Table of mean nearest-neighbour distance and band gap for crystals that contain oxygen

The calculations used r2SCAN as implemented in VASP 6.6.1. They were carried out for 7 crystals that contain oxygen. The table gives the resulting mean nearest-neighbour distance and band gap. The mean atomic mass is not a result of the calculations. It follows from the formula.

```
crystal    structure  mean nearest-neighbour distance (Å)  mean atomic mass (u)  band gap (eV)
LaScB2O6         R-3                                 1.56                    30            5.3
CsAsO2          Pbcm                                 2.05                    60            4.2
MgTiO3          P4mm                                 1.88                    24            3.4
CaTiMoO6        P312                                 1.97                    31            3.0
ZrTiGe2O6       Amm2                                 1.90                    38            2.7
TaNO          P2_1/c                                 2.03                    70            2.3
Ag8OF3         P-3m1                                 2.38                    78            0.0
```

No crystal in the table exceeds the mean nearest-neighbour distance of Ag8OF3, which is 2.38 Å. None falls below that of LaScB2O6, which is 1.56 Å. Crystals with a larger mean nearest-neighbour distance mostly have a higher mean atomic mass as well. CsAsO2 and TaNO go against this tendency. CsAsO2 has the larger mean nearest-neighbour distance, 2.05 Å against 2.03 Å. Yet its mean atomic mass is lower, 60 u against 70 u.